# Calculated band gap, volume per atom and density of crystals that contain tellurium

For this exercise we take 11 crystals that contain tellurium and tabulate their band gap, volume per atom and density, values that were calculated with PBE using SIESTA. The band gaps here were calculated with PBE, which usually gives values smaller than measured ones.

| crystal | structure | band gap (eV) | volume per atom (Å³) | density (g/cm³) |
|---|---|---|---|---|
| LaTe | NiAs type | 0.0 | 35.167 | 6.29 |
| Cs2Y2Cd2TeSe5 | Amm2 | 2.0 | 34.174 | 4.82 |
| Pb2TeS | P4/mmm | 0.2 | 32.081 | 7.43 |
| Cd3TeSeS | Imm2 | 0.5 | 30.619 | 5.21 |
| LaGa3Te4 | I422 | 0.0 | 28.762 | 6.20 |
| Mg3TeSeS | Imm2 | 1.9 | 28.355 | 3.04 |
| HgTe | rock salt | 0.0 | 27.884 | 9.77 |
| PdTe | NiAs type | 0.0 | 22.359 | 8.69 |
| Mn2TeSe | P4/mmm | 0.6 | 22.185 | 5.92 |
| PtTeS | P3m1 | 0.0 | 21.797 | 9.01 |
| Cu3TeC | Pmmm | 0.0 | 15.767 | 6.96 |

If we order the crystals by density, the band gap mostly decreases along the list, so a higher density tends to come with a smaller band gap. Pb2TeS and LaGa3Te4 go against this tendency. Pb2TeS has the higher density (7.43 g/cm³ against 6.20 g/cm³), yet its band gap is larger: 0.2 eV against 0.0 eV.